### Change in volume per atom and maximum gap near the Fermi level for a set of point defects in crystals that contain selenium

Using the unnamed code and r2SCAN, we calculated the change in volume per atom and maximum gap near the Fermi level of 11 point defects in crystals that contain selenium, and the table that follows lists them for each crystal.

| crystal | crystal structure | defect | change in volume (%) | max. gap near the Fermi level (eV) |
|---|---|---|---|---|
| Zn2SeS | R3m | Mg-doped, cell of 28 atoms | 1.1 | 2.151 |
| BeSe | zinc blende | 12.5% I | 4.8 | 1.857 |
| ZnSe | wurtzite | B-doped, cell of 36 atoms | -1.6 | 1.794 |
| Zn2GaAgSe4 | I-42m | Sn-doped, cell of 32 atoms | 2.5 | 0.873 |
| MgSe | rock salt | Ge-doped, cell of 54 atoms | 0.4 | 0.821 |
| Ga2TeSe2 | I4_1md | Ge-doped, cell of 40 atoms | 0.4 | 0.760 |
| PbSe | rock salt | 6.25% Na | -1.5 | 0.577 |
| Ag2SeO4 | Fddd | Zn-doped, cell of 28 atoms | -4.2 | 0.568 |
| Cd3Hg2SeS4 | I-4m2 | Zn-doped, cell of 30 atoms | -1.7 | 0.522 |
| Cu2ZnSnSe4 | I-42m | Ti-doped, cell of 40 atoms | -1.1 | 0.324 |
| GaCuSe2 | I-42d | 25% Cd | 6.9 | 0.254 |

- The change in volume per atom ranges from -4.2 % for Zn-doped Ag2SeO4 up to 6.9 % for GaCuSe2 with 25% Cd.
- The maximum gap near the Fermi level and the change in volume per atom do not appear to be related in any clear way for these crystals.
- If we split the table into the 3 crystals that contain gallium and the remaining ones, the mean change in volume per atom is 3.3 % for the first group and -0.5 % for the second.